Computed maximum zone-centre phonon frequency without LO shift and elastic constant C33 for crystals that contain carbon

The following table holds 14 crystals that contain carbon together with their maximum zone-centre phonon frequency without LO shift and elastic constant C33, all calculated by me with GFN1-xTB in tblite.

```
crystal,"max. phonon at Γ, no LO shift (cm⁻¹)",C33 (GPa)
Ge4C (I-4m2),462.20,136.74
ZrSi3Ge3C (P3m1),847.20,171.99
Ge3C (R3m),509.36,197.39
Ge3C (P6_3mc),529.94,201.32
TiSi4C5 (I-4m2),769.61,269.54
TiSi3C4 (R3m),790.80,331.79
TiSi4C5 (P3m1),798.42,355.19
Ti3V2CN4 (R-3m),514.43,360.46
Ti4MoC5 (R-3m),588.39,372.83
HfTi3CN3 (P4mm),556.83,375.06
TaSi4C5 (R3m),808.29,381.77
Si3SnC4 (P3m1),856.40,416.52
Si7SnC8 (P3m1),870.24,437.43
SiC2 (P3m1),1076.51,621.17
```

In this table SiC2 has the highest maximum zone-centre phonon frequency without LO shift, 1076.51 cm⁻¹, and Ge4C the lowest, 462.20 cm⁻¹. Crystals with a higher maximum zone-centre phonon frequency without LO shift mostly have a higher elastic constant C33 as well. The tendency does not hold for ZrSi3Ge3C and Ti3V2CN4: although the maximum zone-centre phonon frequency without LO shift of ZrSi3Ge3C (847.20 cm⁻¹) is higher than that of Ti3V2CN4 (514.43 cm⁻¹), the elastic constant C33 of ZrSi3Ge3C (171.99 GPa) is lower than that of Ti3V2CN4 (360.46 GPa). For ZrSi3Ge3C the maximum zone-centre phonon frequency without LO shift is 847.20 cm⁻¹, for Si3SnC4 it is 856.40 cm⁻¹, nearly the same value. The elastic constant C33, in contrast, is 171.99 GPa for ZrSi3Ge3C and 416.52 GPa for Si3SnC4.